# Distance to the site's neighbours and change in volume per atom across point defects in crystals that contain silicon

Let me start with what is in the table: 13 point defects in crystals that contain silicon and their distance to the site's neighbours and change in volume per atom, each value from an unnamed-code calculation with PBEsol.

```
crystal    crystal structure                                           defect  mean distance to neighbours (Å)  change in volume (%)
SiSn                     R3m                                            5% Sb                           2.8079                   0.1
CrCoSi2                 P2_1                                           25% Sn                           2.7178                  10.9
Si2Sn                   P3m1                       Mg-doped, cell of 48 atoms                           2.6063                   1.0
ThIrSi3                 I4mm  6.67% Ga, −2% biaxial strain in the (001) plane                           2.5545                   0.5
NiSi2               fluorite                       Bi-doped, cell of 24 atoms                           2.5181                   5.9
Si4GeC3                 Amm2                       Sb-doped, cell of 32 atoms                           2.4066                   1.0
Si5Sn                  P-3m1                                           2.5% P                           2.3803                  -0.2
TiSiC2                   R3m                       In-doped, cell of 28 atoms                           2.2194                   3.2
Si4Sn                    R3m                       Co-doped, cell of 40 atoms                           2.2013                  -1.5
SiC                   P6_3mc                                         12.5% In                           2.1699                   5.8
Si2GeC                   R3m                        B-doped, cell of 64 atoms                           2.0260                   0.6
ZrHfSi2O8                 Cm                                          12.5% V                           1.9393                   1.3
Si3C                    Imm2                                          8.33% B                           1.6803                  -5.7
```

Here the distance to the site's neighbours doesn't say much about the change in volume per atom, and the two don't line up in any clear way. Nothing in the table has a distance to the site's neighbours above that of SiSn with 5% Sb, 2.8079 Å, or below that of Si3C with 8.33% B, 1.6803 Å. On average, the 5 crystals that contain carbon come to a distance to the site's neighbours of 2.1004 Å, while the remaining crystals average 2.4657 Å.